For 11 crystals that contain potassium, the maximum zone-centre phonon frequency without LO shift and density were calculated with PET-OMAD-S+D3(BJ) in UPET. The results are given below.

| crystal | max. phonon at Γ, no LO shift (cm⁻¹) | density (g/cm³) |
|---|---|---|
| KLaMgWO6 (F-43m) | 872.53 | 6.59 |
| KLaMgMoO6 (F-43m) | 841.01 | 5.43 |
| KLaMgTeO6 (F-43m) | 809.76 | 5.66 |
| K2Al2Se3S (P3m1) | 638.45 | 3.23 |
| CsKNiF6 (F-43m) | 623.60 | 3.83 |
| CsKPdF6 (F-43m) | 584.95 | 4.20 |
| CsKPtF6 (F-43m) | 572.58 | 5.11 |
| KMgScN2 (P-4m2) | 527.74 | 2.50 |
| KAuCl4 (I4/mcm) | 348.14 | 3.95 |
| KYCd2Cl8 (Cm) | 315.01 | 3.41 |
| K2BaS2 (P-3m1) | 207.05 | 3.08 |

- The maximum zone-centre phonon frequency without LO shift mostly increases along with the density, with some exceptions.
- CsKPtF6 is an exception to this: its density is higher than that of K2Al2Se3S (5.11 g/cm³ against 3.23 g/cm³), yet its maximum zone-centre phonon frequency without LO shift is lower (572.58 cm⁻¹ against 638.45 cm⁻¹).
- Of the crystals listed, 3 contain lanthanum. Their mean maximum zone-centre phonon frequency without LO shift is 841.10 cm⁻¹, while the others average 477.19 cm⁻¹.

Whether each of these crystals can actually be made is not shown by such calculations, and some exist only on paper.